The table lists the formation energy and effective hole mass of 9 crystals of space group P4/mmm. All values were calculated with r2SCAN in VASP.

```
crystal	formation energy (eV/atom)	hole mass (mₑ)
BaTiAl2O6	-2.868	1.89
Cs2MgPbBr6	-1.763	0.22
KYZr2O6	-3.415	1.62
Ba3ZrSn2O9	-2.890	1.82
MgCdS2	-1.167	0.40
Zr3SiO8	-3.110	1.05
BaZrGa2O6	-2.498	1.18
SrCa2AsBr3	-2.131	0.38
Ag2ClF	-0.852	0.64
```

In this table, the formation energy mostly falls as the effective hole mass rises. A few crystals may depart from this. An example against the trend is BaTiAl2O6. Its effective hole mass of 1.89 mₑ exceeds the 1.62 mₑ of KYZr2O6. Its formation energy of -2.868 eV/atom is nonetheless higher than that of KYZr2O6, which is -3.415 eV/atom. Averaged over the 5 crystals that contain oxygen, the formation energy is -2.956 eV/atom. Averaged over the rest, it is -1.478 eV/atom. Of all crystals listed, Ag2ClF has the highest formation energy (-0.852 eV/atom). KYZr2O6 has the lowest formation energy (-3.415 eV/atom).